I have now computed band gaps for 6 crystals of space group R3m with PBE+D2, running ABINIT 10.8.3, and the results are collected in the following table. Before these calculations, the structures had been relaxed with PBEsol. I list the mean atomic mass for reference. It comes from the chemical formula, not from the calculations.

| crystal | band gap (eV) | mean atomic mass (u) |
|---|---|---|
| AlBN2 | 3.1 | 16.5 |
| GaAlP2 | 1.6 | 39.7 |
| GaAlAs2 | 0.9 | 61.6 |
| AlBP2 | 0.5 | 24.9 |
| AlBAs2 | 0.4 | 46.9 |
| GaAlSb2 | 0.3 | 85.1 |

I see a general tendency for a larger band gap to go with a lower mean atomic mass. I note an exception in GaAlP2 compared with AlBP2: its band gap is larger (1.6 eV versus 0.5 eV), while its mean atomic mass is higher (39.7 u versus 24.9 u). I find the largest band gap for AlBN2, at 3.1 eV, and the smallest band gap for GaAlSb2, at 0.3 eV. Measured band gaps are usually larger than those calculated with PBE+D2.